This table gathers band gap and formation energy for 18 crystals that contain gallium. All of them came from LDA calculations run in Quantum ESPRESSO.

| crystal | band gap (eV) | formation energy (eV/atom) |
|---|---|---|
| ScGaIn2O6 (R3) | 2.555 | -2.4530 |
| ScGaN2 (C2/m) | 1.079 | -1.2880 |
| Sc2AlGa3N6 (C2/m) | 2.031 | -1.1759 |
| YAlGa2N4 (Pm) | 1.741 | -1.1740 |
| GaAlN2 (P-6m2) | 2.133 | -1.1018 |
| AlGa3P4 (Cm) | 1.324 | -0.4486 |
| GaInPt4 (P-6m2) | 0.000 | -0.3964 |
| Ga3InP4 (P-4m2) | 1.308 | -0.3430 |
| AlGa6InAs6P2 (Cm) | 0.564 | -0.3219 |
| AlGa2InAs4 (Cm) | 0.359 | -0.2979 |
| GaInAsP (P3m1) | 0.270 | -0.2568 |
| Ga5CdP4 (R3m) | 0.000 | -0.2195 |
| GaIn5As6 (Pm) | 0.000 | -0.2110 |
| GaIn2AsN2 (P3m1) | 0.000 | -0.1761 |
| Ga3BSbP3 (Pmm2) | 0.000 | -0.1403 |
| Ga2BAs3 (P3m1) | 0.174 | -0.0382 |
| Al3Ga3Sb5N (P3m1) | 0.000 | -0.0212 |
| GaP (WC type) | 0.000 | 0.0775 |

Among these crystals, GaP had the highest formation energy, at 0.0775 eV/atom, and ScGaIn2O6 the lowest, at -2.4530 eV/atom. Broadly, the crystals with the higher formation energies were those with the smaller band gaps. A counterexample came from GaInAsP and GaInPt4: with -0.2568 eV/atom the formation energy of GaInAsP was higher than the -0.3964 eV/atom of GaInPt4, but its band gap of 0.270 eV was larger than 0.000 eV. The 3 crystals that contain scandium had a mean formation energy of -1.6390 eV/atom, the rest one of -0.3379 eV/atom.

The band gaps here came from LDA, which usually underestimates them compared with measurement.